Band gaps calculated for crystals of space group I-4m2 that contain arsenic

We calculated the band gaps of 17 crystals of space group I-4m2 that contain arsenic with r2SCAN, using GPAW, and collect the results in the table below. Structural relaxation had been carried out separately with PBEsol before the properties were computed. The mean atomic mass is included for reference and is fixed by the formula, independent of the calculations.

| crystal | band gap (eV) | mean atomic mass (u) |
|---|---|---|
| AlGa2AsP2 | 1.783 | 51 |
| Al2InAs2P | 1.714 | 58 |
| Al2GaAsP2 | 1.859 | 43 |
| AlGa2As2P | 1.788 | 58 |
| Al3As2P | 1.810 | 44 |
| Al2GaSb2As | 0.811 | 74 |
| AlGa2As3 | 1.424 | 65 |
| In3SbAs2 | 0.000 | 103 |
| Al3AsP2 | 1.835 | 36 |
| Al2GaAs3 | 1.776 | 58 |
| Ga3SbAs2 | 0.542 | 80 |
| GaIn2AsP2 | 0.906 | 73 |
| Al3SbAs2 | 1.510 | 59 |
| Al2BAs3 | 1.077 | 48 |
| In3As2P | 0.416 | 88 |
| Al2InAs3 | 1.600 | 66 |
| Ga2InAs3 | 0.543 | 80 |

The band gap and the mean atomic mass are inversely correlated: where the band gap is larger, the mean atomic mass is usually lower. Comparing Al2InAs2P and Al2BAs3 shows a deviation from this behaviour, since Al2InAs2P combines a larger band gap (1.714 eV against 1.077 eV) with a mean atomic mass that is higher (58 u against 48 u). Each step down the group in the series Al3SbAs2 1.510 eV, Ga3SbAs2 0.542 eV, In3SbAs2 0.000 eV is accompanied by a decrease in the band gap.